Using VASP with rev-vdW-DF2, we calculated the mean nearest-neighbour distance, density and density of states near the Fermi level of 8 crystals of three elements, and the results are collected in the table. The mean atomic mass needs no calculation beyond the formula itself.

```
crystal          mean nearest-neighbour distance (Å)  mean atomic mass (u)  density (g/cm³)  DOS within 0.2 eV of the Fermi level (states/eV per atom)
Pt2TeSe3 (P3m1)                                 2.61                 125.8              9.5                                                      0.553
SnTeSe (P-6m2)                                  2.98                 108.4              6.4                                                      0.603
GaInSe2 (I4cm)                                  2.60                  85.6              5.5                                                      0.129
ZnSnSe2 (Imma)                                  2.63                  85.5              5.3                                                      0.267
VFe2Se4 (C2/m)                                  2.46                  68.4              6.1                                                      0.755
LiInO2 (P4/mmm)                                 2.01                  38.4              6.1                                                      0.096
CoCuO4 (Amm2)                                   1.89                  31.1              5.7                                                      0.732
N2ClO (R-3m)                                    1.95                  19.9              2.5                                                      0.597
```

SnTeSe has the largest mean nearest-neighbour distance in the table, at 2.98 Å, and CoCuO4 the smallest, at 1.89 Å. Sorting by mean nearest-neighbour distance shows a tendency: the larger the mean nearest-neighbour distance, the higher the mean atomic mass, with some departures. Consider SnTeSe and Pt2TeSe3. Although the mean nearest-neighbour distance of SnTeSe is larger (2.98 Å against 2.61 Å), its mean atomic mass is lower: 108.4 u against 125.8 u.